This entry collects effective hole mass and band gap of 9 crystals of space group Pm. We calculated everything with mBJ, using VASP. Structures come from an earlier relaxation with PBEsol. Mean atomic mass is worked out from the formula, not computed in the runs.

```
crystal        hole mass (mₑ)  mean atomic mass (u)  band gap (eV)
Sc4Al3GaN8               0.45                    28          1.648
AlGa2BN4                 0.72                    29          3.978
Al5SbAsP3                0.41                    42          1.292
Al5GaSbAs5               0.32                    58          1.508
AlGa2BAs4                0.24                    60          0.851
Fe2TeSeS2                0.64                    64          0.763
ZnCd3Se2S2               0.52                    78          2.155
Ge6Te2Se3S               0.06                    80          0.424
Ga3In3Sb3As2P            0.11                    92          0.297
```

AlGa2BN4 comes out with the largest effective hole mass, 0.72 mₑ. The smallest effective hole mass belongs to Ge6Te2Se3S, at 0.06 mₑ. Roughly speaking, effective hole mass follows band gap: a larger band gap mostly goes with a larger effective hole mass. Not every pair follows it. For Al5GaSbAs5 the band gap is 1.508 eV and for Fe2TeSeS2 it is 0.763 eV, but the effective hole mass of Al5GaSbAs5 (0.32 mₑ) is smaller than that of Fe2TeSeS2 (0.64 mₑ).